Comparison of Young's modulus, longitudinal speed of sound, formation energy and density across crystals that contain phosphorus

For 7 crystals that contain phosphorus, the Young's modulus, longitudinal speed of sound, formation energy and density were calculated with MACE-MPA-0 in MACE 0.3.16. The results follow.

| crystal | Young's modulus (GPa) | longitudinal speed of sound (km/s) | formation energy (eV/atom) | density (g/cm³) |
|---|---|---|---|---|
| Fe3NiAsP (Pmn2_1) | 131.0 | 5.14 | -0.31 | 7.8 |
| AlGa3Bi3P (Pmm2) | 45.4 | 3.32 | -0.04 | 6.3 |
| NbP4 (P4/mmm) | 167.2 | 7.06 | -0.32 | 4.4 |
| MgCdSi2As2P2 (P-4) | 71.5 | 5.44 | -0.27 | 3.7 |
| MgGeAsP (P-4) | 57.3 | 5.08 | -0.29 | 3.5 |
| AlInP6O18 (P1) | 107.0 | 6.25 | -2.39 | 3.0 |
| Mg2SiSnP4 (I-4) | 76.5 | 6.36 | -0.39 | 2.9 |

Crystals with a higher longitudinal speed of sound tend to have a higher Young's modulus as well. Mg2SiSnP4 and Fe3NiAsP depart from this. Mg2SiSnP4 has the higher longitudinal speed of sound (6.36 km/s against 5.14 km/s), yet its Young's modulus is lower (76.5 GPa against 131.0 GPa). The longitudinal speed of sound ranges from 3.32 km/s for AlGa3Bi3P to 7.06 km/s for NbP4.